Table of density and minimum direct gap: crystals that contain tin

The table gives density and minimum direct gap for 14 crystals that contain tin, calculated with WC in SIESTA.

```
crystal	structure	density (g/cm³)	minimum direct gap (eV)
Mg2SnO4	spinel	4.8	1.8
Zr2SnPb3O9	Pm	8.2	2.6
Si4Sn	Cm	3.4	0.4
ZrTi2SnO8	Imm2	5.2	1.6
Cs2GeSnI6	P4/m	4.7	0.2
Si2GeSnO8	Cmm2	5.5	1.9
Ba4ZrSnO8	C2/m	6.4	3.2
Si9Sn	I-4	2.9	1.1
HfSn3S8	R-3m	4.7	0.5
KLaSn2O6	P4/mmm	6.2	1.4
SrZr2SnO6	Cmmm	5.9	2.4
K2Sn2O3	I2_13	4.2	1.1
ZrSnPb2O6	Pmm2	8.4	2.5
GeSnO4	P2/c	6.5	1.0
```

At the ends of the density range stand Si9Sn, with 2.9 g/cm³, and ZrSnPb2O6, with 8.4 g/cm³. A higher density tends to go with a larger minimum direct gap, though not without exceptions. GeSnO4 and Mg2SnO4 go against this tendency. The density of GeSnO4 is 6.5 g/cm³ and that of Mg2SnO4 is 4.8 g/cm³, but the minimum direct gap of GeSnO4, 1.0 eV, is smaller than that of Mg2SnO4, 1.8 eV.